**Table of point defects in crystals that contain sulfur with their computed gap between filled and empty levels and maximum atomic spin moment**

The table below lists 16 point defects in crystals that contain sulfur with their gap between filled and empty levels and maximum atomic spin moment. All of these values come from r2SCAN calculations run in GPAW.

| crystal | crystal structure | defect | gap between filled and empty levels (eV) | max. spin moment of an atom (μB) |
|---|---|---|---|---|
| CrCuS2 | R3m | Pb-doped, cell of 28 atoms | 0.37 | 2.81 |
| Cr2S3 | R-3 | P-doped, cell of 30 atoms | 0.34 | 2.72 |
| MoS2 | – | Mo-on-S antisite, sheet, cell of 36 atoms | 0.51 | 1.98 |
| MoSeS | – | 12.5% Cl, sheet | 0.32 | 0.68 |
| HfTiS4 | Pc | S vacancy (site 1 of 4), cell of 23 atoms | 0.02 | 0.57 |
| AgGaS2 | I-42d | 25% Pt | 0.23 | 0.53 |
| Mg2SeS | R3m | Mg vacancy (next to 3 S and 1 Se), cell of 31 atoms | 0.33 | 0.33 |
| HfSn3S8 | R-3m | far pair of P dopants, cell of 48 atoms | 0.49 | 0.31 |
| K2S | antifluorite | P-doped, cell of 24 atoms | 0.00 | 0.28 |
| MgAl2S4 | spinel | Mg vacancy, cell of 27 atoms | 0.00 | 0.26 |
| Sr2SnS4 | Ama2 | Sr vacancy (8-fold site), cell of 27 atoms | 0.00 | 0.15 |
| BiSbS3 | – | Sb-on-S antisite (next to 1 Bi and 2 Sb), sheet, cell of 20 atoms | 0.00 | 0.13 |
| Sn4Se3S5 | R3m | Al-doped, cell of 24 atoms | 0.00 | 0.13 |
| SnS2 | I-42d | Al-doped, cell of 30 atoms | 0.00 | 0.08 |
| AlPS4 | I-4 | 12.5% Ge | 0.00 | 0.08 |
| ZrSnS4 | Imma | S vacancy (next to 1 Sn and 2 Zr), cell of 23 atoms | 0.18 | 0.00 |

Of all the crystals here, Pb-doped CrCuS2 has the largest maximum atomic spin moment, at 2.81 μB, and the S vacancy in ZrSnS4 has the smallest, at 0.00 μB. If you sort by gap between filled and empty levels, the maximum atomic spin moment tends to climb along with it. It is a tendency, not a strict rule. One pair that breaks the pattern is the S vacancy in ZrSnS4 and P-doped K2S. The gap between filled and empty levels of the S vacancy in ZrSnS4 is 0.18 eV and that of P-doped K2S is 0.00 eV, yet the maximum atomic spin moment of the S vacancy in ZrSnS4, 0.00 μB, is smaller than the 0.28 μB of P-doped K2S.